### Table of Debye temperature, Young's modulus and lattice parameter c for crystals of space group P-4m2

The 8 crystals of space group P-4m2 in the table come with their Debye temperature, Young's modulus and lattice parameter c. These are WC results from GPAW.

```
crystal  elastic Debye temperature (K)  Young's modulus (GPa)   c (Å)
InAlSb2                            232                   63.6  6.3007
In2AsP                             261                   74.5  5.9687
GaAlSb2                            267                   76.0  6.1251
Mg2SeS                             282                   44.0  5.7835
AlInAs2                            294                   83.1  5.8617
Al2SbAs                            323                   85.1  5.9110
Si2GeSn                            372                  111.7  5.7960
GaBP2                              607                  196.2  5.1794
```

Where the Debye temperature is higher, the Young's modulus is usually higher too. Mg2SeS and In2AsP go against this tendency. Mg2SeS has the higher Debye temperature (282 K against 261 K), but its Young's modulus is lower (44.0 GPa against 74.5 GPa). Of all entries, GaBP2 has the highest Young's modulus, 196.2 GPa. Mg2SeS has the lowest one, 44.0 GPa.